# Films with (10-10) faces: mean nearest-neighbour distance and surface energy

Below are mean nearest-neighbour distance and surface energy for 13 films with (10-10) faces. Every value comes from MACE-MPA-0 calculations done in MACE.

| crystal | crystal structure | film | mean nearest-neighbour distance (Å) | surface energy (J/m²) |
|---|---|---|---|---|
| CsCaBr3(10-10) | P6_3/mmc | 13.4 Å | 3.0818 | 0.076 |
| MgTe(10-10) | wurtzite | 16.0 Å | 2.7761 | 0.287 |
| CdS(10-10) | wurtzite | 7.3 Å | 2.5033 | 0.289 |
| In6Sb3AsP2(10-10) | P31m | 20.1 Å | 2.6473 | 0.331 |
| NiS(10-10) | NiAs type | 5.9 Å | 2.3307 | 0.532 |
| MnSb(10-10) | NiAs type | 13.8 Å | 2.7250 | 0.695 |
| InN(10-10) | wurtzite | 12.4 Å | 2.1468 | 1.254 |
| HfSi(10-10) | NiAs type | 6.4 Å | 2.6542 | 1.328 |
| Y2CO(10-10) | R-3m | 5.0 Å | 2.2433 | 1.567 |
| LuSc2N3(10-10) | P-3m1 | 5.6 Å | 2.0421 | 2.502 |
| Cr2AlC(10-10) | P6_3/mmc | 9.8 Å | 2.0997 | 2.854 |
| TiWC2(10-10) | R-3m | 5.2 Å | 2.0068 | 3.263 |
| TiCrC2(10-10) | R-3m | 4.3 Å | 1.9435 | 3.349 |

The highest surface energy in the table belongs to TiCrC2(10-10) (3.349 J/m²), the lowest surface energy to CsCaBr3(10-10) (0.076 J/m²). Crystals with a larger mean nearest-neighbour distance tend to have a lower surface energy, though not in every case. Compared with CdS(10-10), MnSb(10-10) has a larger mean nearest-neighbour distance, 2.7250 Å against 2.5033 Å, and nevertheless a higher surface energy, 0.695 J/m² against 0.289 J/m². The 4 crystals that contain carbon have a mean surface energy of 2.758 J/m², against 0.810 J/m² for the rest.